### Indium-doped crystals and their computed substitution energy and distance to the site's neighbours

The table lists substitution energy and distance to the site's neighbours for 14 indium-doped crystals. All values were calculated with PBEsol in GPAW.

```
crystal     crystal structure                                                                 defect  substitution energy (eV)  mean distance to neighbours (Å)
SnPb                     R-3m                                             In-doped, cell of 32 atoms                     -0.13                           3.3666
GeSe2                       –                                      In-doped, sheet, cell of 36 atoms                     -0.11                           2.7088
Cu2ZnSnSe4              I-42m                                             In-doped, cell of 32 atoms                     -0.37                           2.5904
SiGe4Sn3                 P3m1                                             In-doped, cell of 32 atoms                     -0.07                           2.6242
SiGe                 wurtzite                                             In-doped, cell of 36 atoms                      0.73                           2.5592
Si2Ge3Sn                   Cm                                             In-doped, cell of 24 atoms                      0.32                           2.5583
GeSn                     R-3m                                             In-doped, cell of 28 atoms                      0.28                           2.6610
SiGe2Sn                  P3m1                                             In-doped, cell of 36 atoms                      0.28                           2.5671
SiGe2C                  P-4m2                                             In-doped, cell of 32 atoms                      1.45                           2.4976
SiC                    P6_3mc     In-doped, +1% biaxial strain in the (0001) plane, cell of 32 atoms                      4.15                           2.1180
Ru4Si3Ge                   R3                                             In-doped, cell of 32 atoms                      1.56                           2.7820
GeTe                       Cm  In-doped, −1.5% biaxial strain in the (11-20) plane, cell of 32 atoms                     -0.10                           3.0095
CdS                      Imm2      In-doped, −1% biaxial strain in the (110) plane, cell of 32 atoms                      0.76                           2.5092
YF3                 ReO3 type                                             In-doped, cell of 32 atoms                      6.50                           2.1017
```

Crystals with a larger distance to the site's neighbours mostly have a lower substitution energy. In-doped Ru4Si3Ge and In-doped SiGe2Sn go against the tendency. The distance to the site's neighbours is larger for In-doped Ru4Si3Ge, at 2.7820 Å against 2.5671 Å. Its substitution energy is still higher, at 1.56 eV against 0.28 eV. Averaged over the 6 crystals that contain tin, the substitution energy is 0.05 eV. The remaining crystals give 1.87 eV. Of all entries, In-doped YF3 has the highest substitution energy (6.50 eV). In-doped Cu2ZnSnSe4 has the lowest (-0.37 eV).